All values of mean nearest-neighbour distance and surface energy in the table refer to 16 films with (100) faces and were computed with SevenNet 0.13.0 at the SevenNet-0+D3(BJ) level.

```json
[
  {"crystal": "SiGeO4(100)", "crystal structure": "P-42_1m", "film": "8.5 Å", "mean nearest-neighbour distance (Å)": 1.7780, "surface energy (J/m²)": 1.308},
  {"crystal": "SrTiO3(100)", "crystal structure": "I4/mcm", "film": "5.6 Å", "mean nearest-neighbour distance (Å)": 1.9704, "surface energy (J/m²)": 1.117},
  {"crystal": "SnO2(100)", "crystal structure": "I4_1/amd", "film": "6.0 Å", "mean nearest-neighbour distance (Å)": 2.0218, "surface energy (J/m²)": 1.150},
  {"crystal": "TiO2(100)", "crystal structure": "C2/m", "film": "11.8 Å", "mean nearest-neighbour distance (Å)": 1.8520, "surface energy (J/m²)": 0.956},
  {"crystal": "CsLiTeO4(100)", "crystal structure": "I-4", "film": "12.1 Å", "mean nearest-neighbour distance (Å)": 2.0059, "surface energy (J/m²)": 0.371},
  {"crystal": "HfTiO4(100)", "crystal structure": "C2/m", "film": "15.1 Å", "mean nearest-neighbour distance (Å)": 1.9465, "surface energy (J/m²)": 1.176},
  {"crystal": "SiGeN2O(100)", "crystal structure": "P2_1", "film": "14.5 Å", "mean nearest-neighbour distance (Å)": 1.6921, "surface energy (J/m²)": 1.832},
  {"crystal": "TiSiO4(100)", "crystal structure": "Cmmm", "film": "9.4 Å", "mean nearest-neighbour distance (Å)": 1.7867, "surface energy (J/m²)": 1.168},
  {"crystal": "GeSnO4(100)", "crystal structure": "P-42_1m", "film": "6.9 Å", "mean nearest-neighbour distance (Å)": 1.9051, "surface energy (J/m²)": 1.180},
  {"crystal": "BPS4(100)", "crystal structure": "I-4", "film": "13.2 Å", "mean nearest-neighbour distance (Å)": 1.9339, "surface energy (J/m²)": 0.571},
  {"crystal": "Sr2TiSnO6(100)", "crystal structure": "I4/m", "film": "8.4 Å", "mean nearest-neighbour distance (Å)": 2.0558, "surface energy (J/m²)": 1.315},
  {"crystal": "SrSnN2(100)", "crystal structure": "P4/nmm", "film": "8.0 Å", "mean nearest-neighbour distance (Å)": 2.1819, "surface energy (J/m²)": 0.980},
  {"crystal": "HfSiO4(100)", "crystal structure": "I-4m2", "film": "7.5 Å", "mean nearest-neighbour distance (Å)": 1.8057, "surface energy (J/m²)": 0.843},
  {"crystal": "GeO2(100)", "crystal structure": "rutile", "film": "8.9 Å", "mean nearest-neighbour distance (Å)": 1.8689, "surface energy (J/m²)": 1.166},
  {"crystal": "Ca4SbAsO(100)", "crystal structure": "I4mm", "film": "6.8 Å", "mean nearest-neighbour distance (Å)": 2.5700, "surface energy (J/m²)": 0.894},
  {"crystal": "HfSnO4(100)", "crystal structure": "Cmmm", "film": "3.4 Å", "mean nearest-neighbour distance (Å)": 2.0588, "surface energy (J/m²)": 1.643}
]
```

In this set of crystals, knowing the surface energy gives little indication of the mean nearest-neighbour distance. The surface energy ranges from 0.371 J/m² for CsLiTeO4(100) to 1.832 J/m² for SiGeN2O(100). For the 4 crystals that contain germanium, the mean surface energy amounts to 1.371 J/m², whereas the other crystals have a mean of 1.015 J/m².